# Calculated volume per atom and density of crystals that contain germanium

The following table contains calculated values of the volume per atom and density for 8 crystals that contain germanium. The calculations were performed in VASP 6.6.1 with r2SCAN. The values of mean atomic mass were taken from the formulas and are not outputs of the calculations.

| crystal | volume per atom (Å³) | mean atomic mass (u) | density (g/cm³) |
|---|---|---|---|
| Zn3SiGe2C3S3 (P31m) | 14.7 | 42 | 4.71 |
| Zr2HfGeO8 (Amm2) | 11.0 | 47 | 7.08 |
| Ni4Si3Ge (Amm2) | 11.8 | 49 | 6.91 |
| Zr4GeP7 (Pm) | 17.0 | 55 | 5.31 |
| MgNi4Ge (P-6m2) | 11.8 | 55 | 7.79 |
| Si4Ge3Sn (Pm) | 22.8 | 56 | 4.09 |
| Hf3Ge3N8 (R-3m) | 11.7 | 62 | 8.80 |
| Al3Pd4Ge (R3) | 14.6 | 72 | 8.25 |

Of the crystals in the table, Si4Ge3Sn has the largest volume per atom, at 22.8 Å³, and Zr2HfGeO8 has the smallest, at 11.0 Å³. The volume per atom tends to decrease as the density increases. Crystals whose density is higher mostly show a smaller volume per atom. One exception is Al3Pd4Ge, compared with Zr2HfGeO8. Although the density of Al3Pd4Ge is higher (8.25 g/cm³ against 7.08 g/cm³), its volume per atom (14.6 Å³) is larger than that of Zr2HfGeO8 (11.0 Å³). The higher density of Al3Pd4Ge relative to Zr2HfGeO8, despite its larger volume per atom, is explained by atomic mass. Its atoms average 72 u, compared with 47 u for Zr2HfGeO8.